This table lists the band gap, volume per atom and formation energy of 10 crystals of space group I-4m2. All values were calculated with r2SCAN in VASP.

| crystal | band gap (eV) | volume per atom (Å³) | formation energy (eV/atom) |
|---|---|---|---|
| In3SbAs2 | 0.0 | 30.682 | −0.3222 |
| SrMnCuAs2 | 0.0 | 20.628 | −0.7683 |
| LaSiGe | 0.0 | 23.002 | −0.7123 |
| V2Ge2SnC | 0.0 | 18.013 | 0.2752 |
| Pb4TeSeS2 | 0.4 | 29.561 | −0.5917 |
| AlGa2PN2 | 0.5 | 13.533 | −0.7262 |
| Be2Cd3TeS4 | 0.8 | 22.162 | −0.7569 |
| NbInO4 | 2.4 | 13.955 | −2.4678 |
| Lu2TaNbO8 | 4.7 | 14.130 | −3.3713 |
| KInF4 | 4.8 | 16.557 | −2.7492 |

Now compare formation energy and band gap. Crystals with a higher formation energy mostly have a smaller band gap. This is a tendency, not a strict rule. Here is a case that breaks the rule. Pb4TeSeS2 has a formation energy of −0.5917 eV/atom, SrMnCuAs2 one of −0.7683 eV/atom. So the formation energy is higher for Pb4TeSeS2. Its band gap is 0.4 eV, though, and that is larger than 0.0 eV for SrMnCuAs2.

Calculations of this kind do not tell us whether all of these crystals can be made. Some exist only on paper.